**Computed values: minimum direct gaps of crystals that contain gallium**

Below are the minimum direct gaps of 7 crystals that contain gallium. We calculated them with LDA, using GPAW. The geometries come from an earlier relaxation with PBE+D3(BJ). Mean atomic mass comes from the chemical formula alone. No calculation was needed for it.

| crystal | structure | minimum direct gap (eV) | mean atomic mass (u) |
|---|---|---|---|
| Ga2InSe2S | Cm | 0.57 | 74.04 |
| LiGaCl4 | C2/m | 2.98 | 36.41 |
| GaInS2 | R3m | 0.72 | 62.17 |
| Al2GaInSe6 | Cm | 0.55 | 71.23 |
| GaAuBr4 | C2/m | 1.54 | 97.72 |
| GaAgBr4 | C2/m | 1.02 | 82.87 |
| GaCuBr4 | C2/m | 0.38 | 75.48 |

Knowing the mean atomic mass of a crystal here does not help to guess its minimum direct gap. Look at this series, where one element moves down a group: GaCuBr4 0.38 eV, GaAgBr4 1.02 eV, GaAuBr4 1.54 eV. The minimum direct gap rises at every step.